The table lists the formation energy, Young's modulus and Poisson's ratio of 11 crystals that contain hafnium. All values were calculated with PET-MAD-S 1.6+D3(BJ) in UPET.

```
crystal        structure  formation energy (eV/atom)  Young's modulus (GPa)  Poisson's ratio
ZrHf2Se3S3          P3m1                      -1.727                   56.7           0.2156
Hf3TiS8             P2/m                      -1.820                   62.3           0.2325
Hf4PtSe2S8            Cm                      -1.516                   53.3           0.2360
HfSnS4              Imma                      -1.214                   71.5           0.2404
ZrHfBr8               P2                      -1.815                   19.5           0.2404
HfPtS4              C2/m                      -1.120                   62.1           0.2414
ZrHfSn2S8           C2/m                      -1.213                   69.3           0.2441
Hf2TiSi3C6            Cm                      -0.174                  195.2           0.3303
HfPtGe      half-Heusler                      -1.057                  150.0           0.3469
Hf3Si3N8             P-6                      -1.390                  127.4           0.3514
Hf3SiGe2N8            Pm                      -1.073                   93.7           0.4000
```

In most cases, a higher formation energy goes with a higher Young's modulus. Compare Hf4PtSe2S8 with Hf3TiS8. The formation energy is higher for Hf4PtSe2S8 (-1.516 eV/atom) than for Hf3TiS8 (-1.820 eV/atom). Still, the Young's modulus of Hf4PtSe2S8 is lower, at 53.3 GPa against 62.3 GPa. The mean formation energy is -0.879 eV/atom for the 3 crystals that contain silicon. It is -1.435 eV/atom for the remaining crystals. At the top of the range in formation energy stands Hf2TiSi3C6, with -0.174 eV/atom. At the bottom stands Hf3TiS8, with -1.820 eV/atom.